# Elemental crystals: volume per atom and density

Here 9 elemental crystals are compared by their volume per atom and density, each value calculated with RPBE as implemented in the unnamed plane-wave code.

| crystal | volume per atom (Å³) | density (g/cm³) |
|---|---|---|
| Ir (Pm-3n) | 15.32 | 20.84 |
| Pt (hcp) | 16.05 | 20.19 |
| Pt (Cmcm) | 17.02 | 19.03 |
| Ta (bcc) | 18.58 | 16.17 |
| Ta (P6_3/mmc) | 19.13 | 15.71 |
| Sb (hcp) | 28.04 | 7.21 |
| As (P6_3/mmc) | 19.70 | 6.32 |
| Ag (diamond) | 32.41 | 5.53 |
| Ga (Cmce) | 21.17 | 5.47 |

- If the rows are compared pairwise, the one with the larger volume per atom usually has the lower density.
- Against the tendency, Sb combines a larger volume per atom than As (28.04 Å³ against 19.70 Å³) with a density that is higher (7.21 g/cm³ against 6.32 g/cm³).
- Density is the mean atomic mass divided by the volume per atom. For Sb the mean atomic mass is 122 u, against 75 u for As, which is enough to make Sb the denser crystal even though it has the larger volume per atom.
- Of all entries, Ir shows the highest density (20.84 g/cm³), while Ga shows the lowest (5.47 g/cm³).